Results for crystals of space group I-4m2 that contain selenium: mean nearest-neighbour distance, formation energy and density

I calculated the mean nearest-neighbour distance, formation energy and density of 8 crystals of space group I-4m2 that contain selenium with MACE-MPA-0, using MACE 0.3.16, and the values are collected below.

```json
[
  {"crystal": "In2CuBiSe2", "mean nearest-neighbour distance (Å)": 2.6273, "formation energy (eV/atom)": -0.260, "density (g/cm³)": 6.2},
  {"crystal": "GaGeSbSe4", "mean nearest-neighbour distance (Å)": 2.7279, "formation energy (eV/atom)": -0.216, "density (g/cm³)": 5.6},
  {"crystal": "In2CuSbSe2", "mean nearest-neighbour distance (Å)": 2.6133, "formation energy (eV/atom)": -0.315, "density (g/cm³)": 5.5},
  {"crystal": "In2CuAsSe2", "mean nearest-neighbour distance (Å)": 2.5571, "formation energy (eV/atom)": -0.380, "density (g/cm³)": 5.4},
  {"crystal": "Zn4CdSe5", "mean nearest-neighbour distance (Å)": 2.5130, "formation energy (eV/atom)": -0.702, "density (g/cm³)": 5.1},
  {"crystal": "MgCd2Se3", "mean nearest-neighbour distance (Å)": 2.6479, "formation energy (eV/atom)": -0.839, "density (g/cm³)": 4.6},
  {"crystal": "TiSnSe4", "mean nearest-neighbour distance (Å)": 2.5751, "formation energy (eV/atom)": -0.505, "density (g/cm³)": 4.6},
  {"crystal": "Mg2ZnSe2S", "mean nearest-neighbour distance (Å)": 2.4956, "formation energy (eV/atom)": -1.120, "density (g/cm³)": 3.4}
]
```

At the top of the range in formation energy is GaGeSbSe4 with -0.216 eV/atom, at the bottom Mg2ZnSe2S with -1.120 eV/atom. In general, where the formation energy is higher, the density tends to be higher too. This does not hold for GaGeSbSe4 and In2CuBiSe2. With -0.216 eV/atom against -0.260 eV/atom, GaGeSbSe4 has the higher formation energy, yet its density is lower: 5.6 g/cm³ against 6.2 g/cm³.